**Calculated band gap, ionisation energy and electron affinity for a set of films that contain oxygen**

The table below gives the band gap, ionisation energy and electron affinity of 7 films that contain oxygen, all calculated with PBEsol in SIESTA 5.4.2. The structures used here were relaxed beforehand with r2SCAN.

| crystal | crystal structure | film | band gap (eV) | ionisation energy (eV) | electron affinity (eV) |
|---|---|---|---|---|---|
| CaSO4(100) | Cmcm | 7.0 Å | 6.0 | 7.32 | 1.3 |
| AgReO4(001) | I4_1/a | 8.5 Å | 2.0 | 7.10 | 5.1 |
| HfNbNO3(100) | P2_1 | 14.9 Å | 2.5 | 6.84 | 4.3 |
| ScAl2GaO6(10-10) | P-3m1 | 8.2 Å | 2.5 | 6.22 | 3.7 |
| YOF(100) | P4/nmm | 7.6 Å | 4.4 | 5.16 | 0.7 |
| NbCrO4(100) | I-4m2 | 7.7 Å | 0.4 | 4.97 | 4.5 |
| Cu2O(111) | Pn-3m | 12.1 Å | 0.5 | 4.74 | 4.3 |

The band gap is largest for CaSO4(100) (6.0 eV) and smallest for NbCrO4(100) (0.4 eV). On the whole, the band gap is smaller where the electron affinity is larger. An exception is CaSO4(100): its electron affinity is larger than that of YOF(100) (1.3 eV against 0.7 eV), yet its band gap is larger (6.0 eV against 4.4 eV).